Calculated lattice parameter a, band gap and formation energy of crystals of space group P2 that contain oxygen

We calculate the lattice parameter a, band gap and formation energy of 6 crystals of space group P2 that contain oxygen. We use PBEsol and run the calculations in VASP. The table below shows the results. Mean atomic mass is a property of the formula. It is not an output of the calculations.

```
crystal     mean atomic mass (u)  a (Å)  band gap (eV)  formation energy (eV/atom)
InCuW2O8                      56  4.787           0.63                      −1.862
AlCuW2O8                      49  4.546           0.77                      −2.149
LaLuTa2O8                     67  5.153           3.91                      −3.345
GaCuW2O8                      52  4.602           0.59                      −1.905
ZrHfNbMoO8                    49  5.648           0.00                      −2.842
Hf3SnO8                       65  4.873           3.73                      −3.165
```

The mean atomic mass and the band gap tend to rise together. A higher mean atomic mass usually goes with a larger band gap. AlCuW2O8 has a mean atomic mass of 49 u and a band gap of 0.77 eV. GaCuW2O8 has a higher mean atomic mass, 52 u. Its band gap, 0.59 eV, is nonetheless smaller. This pair goes against the trend. LaLuTa2O8 has the largest band gap in the table, at 3.91 eV. ZrHfNbMoO8 has the smallest, at 0.00 eV.